Crystals of four elements compared by minimum direct gaps

Below are minimum direct gaps of 11 crystals of four elements. None of the values is measured. They were computed in CP2K with PBE. These calculations start from structures relaxed with LDA. Unlike the other columns, the mean atomic mass is taken from the formula.

| crystal | structure | minimum direct gap (eV) | mean atomic mass (u) |
|---|---|---|---|
| ZrSnPb2O6 | P4/mmm | 2.4 | 72 |
| Hf3GeSn4N8 | Pm | 1.7 | 75 |
| Hf2NbIrO8 | Cmm2 | 0.6 | 64 |
| K2TaNbO6 | P4/mmm | 2.0 | 45 |
| K2TaNbO6 | R3m | 2.0 | 45 |
| Sr3ZrHf2O9 | P4/mmm | 3.9 | 57 |
| GaAgTeSe | I2_12_12_1 | 0.4 | 96 |
| Sr2HfTiO6 | P4mm | 2.8 | 50 |
| InAgAsI | R3m | 0.2 | 106 |
| Cs2TaNbO6 | P4/mmm | 1.4 | 64 |
| Hf2TiSiO8 | I-4m2 | 3.9 | 47 |

The trend is negative. A higher mean atomic mass usually comes with a smaller minimum direct gap. Compare Sr3ZrHf2O9 with K2TaNbO6 (P4/mmm). The mean atomic mass of Sr3ZrHf2O9 is higher, at 57 u against 45 u. The minimum direct gap of Sr3ZrHf2O9 is larger, at 3.9 eV against 2.0 eV. This breaks the trend. The 8 crystals that contain oxygen have a mean minimum direct gap of 2.4 eV. The others average 0.8 eV.